Distance to the site's neighbours and change in volume per atom of point defects in crystals that contain sulfur

For 6 point defects in crystals that contain sulfur I calculated the distance to the site's neighbours and change in volume per atom with r2SCAN+D3(BJ), running the calculations in the unnamed plane-wave code. The table lists the results.

```
crystal,crystal structure,defect,mean distance to neighbours (Å),change in volume (%)
Hf2SnSe3S3,P3m1,"In-doped, cell of 36 atoms",2.6181,-0.94
CuCSN,R3m,12.5% Cd,2.2048,4.23
Bi2S2O,P4/nmm,25% Te,3.0544,9.56
Bi3Te2S,P-3m1,"Pb-doped, cell of 36 atoms",3.1935,-0.22
PtS2,CdI2 type,11.1% V,2.3992,-0.65
Cd4TeS3,R-3m,"In-doped, cell of 32 atoms",2.7116,0.58
```

Across this table, the distance to the site's neighbours shows no clear dependence on the change in volume per atom. The change in volume per atom ranges from -0.94 % for In-doped Hf2SnSe3S3 up to 9.56 % for Bi2S2O with 25% Te.